### Calculated effective hole mass and formation energy of crystals of space group R3m that contain oxygen

The table below lists the effective hole mass and formation energy of 11 crystals of space group R3m that contain oxygen, calculated with PBEsol in VASP.

```
crystal     hole mass (mₑ)  formation energy (eV/atom)
K3LiNb4O12            1.54                       -2.63
Sc2Zn2CdO6            1.04                       -2.30
BaAlInO4              3.25                       -2.21
Sc2Cd3O6              0.79                       -2.13
YInSeO                0.44                       -1.88
YCuSeO                0.26                       -1.82
YAgSO                 0.52                       -1.77
SiGeSn2O8             2.81                       -1.72
LiCoSeO               3.35                       -0.98
Tl3SbO3               0.84                       -0.83
KBrO3                 1.35                       -0.76
```

No clear connection between the formation energy and the effective hole mass can be seen among these crystals. Among these crystals, KBrO3 has the highest formation energy, at -0.76 eV/atom, and K3LiNb4O12 the lowest, at -2.63 eV/atom.